This entry lists 7 crystals of space group Immm that contain tellurium together with their lattice parameter a and lattice parameter b, which I obtained from PBE calculations in VASP.

\begin{tabular}{lrr}
\hline
crystal & a (Å) & b (Å) \\
\hline
Ge2SnTeSe2 & 4.1642 & 5.997 \\
MgPb2TeSe2 & 4.2963 & 6.145 \\
Ge2SnTe3 & 4.3414 & 6.159 \\
SnPb2TeS2 & 4.3237 & 6.168 \\
Mg2SnTe3 & 4.3305 & 6.178 \\
SnPb2TeSe2 & 4.4309 & 6.279 \\
BiSbTe3 & 4.4804 & 6.432 \\
\hline
\end{tabular}

As a rule, a larger lattice parameter b goes with a larger lattice parameter a in this table. An exception I find is SnPb2TeS2, whose lattice parameter b (6.168 Å) is larger than that of Ge2SnTe3 (6.159 Å) while its lattice parameter a (4.3237 Å) is smaller than that of Ge2SnTe3 (4.3414 Å).